**Computed maximum atomic spin moment and mean nearest-neighbour distance of crystals of space group Imma**

Listed here are 14 crystals of space group Imma together with their maximum atomic spin moment and mean nearest-neighbour distance. The calculations used PBEsol as implemented in the unnamed code. The mean atomic mass follows directly from each formula and is not a result of the calculations.

```
crystal   max. spin moment of an atom (μB)  mean atomic mass (u)  mean nearest-neighbour distance (Å)
TaCoIr                                 0.6                 144.0                                 2.54
CoIrMo                                 0.9                 115.7                                 2.51
VS2                                    0.9                  38.4                                 2.20
MnCo2Sn3                               2.5                  88.2                                 2.57
FeRu2Sn3                               2.6                 102.4                                 2.64
VSe2                                   1.0                  69.6                                 2.33
VO2                                    0.7                  27.6                                 1.79
LuMnCo                                 1.0                  96.3                                 2.53
CaRuO3                                 0.7                  37.8                                 2.03
SrRuO3                                 0.9                  47.3                                 2.07
Fe2RuSn3                               2.2                  94.8                                 2.60
NiCuO4                                 0.3                  31.0                                 1.86
LiCo2O4                                2.3                  27.0                                 1.84
BaHfV2O7                               1.1                  48.2                                 1.97
```

As a rule, the entries with a higher mean atomic mass are also those with a larger mean nearest-neighbour distance. The trend does not hold for CoIrMo and MnCo2Sn3. Although the mean atomic mass of CoIrMo is higher (115.7 u versus 88.2 u), its mean nearest-neighbour distance is smaller (2.51 Å versus 2.57 Å). The tendency also fails for TaCoIr and FeRu2Sn3. Although TaCoIr has the higher mean atomic mass of the two (144.0 u versus 102.4 u), its mean nearest-neighbour distance is smaller: 2.54 Å against 2.64 Å. At the top of the range in mean nearest-neighbour distance stands FeRu2Sn3 with 2.64 Å. At the bottom stands VO2 with 1.79 Å.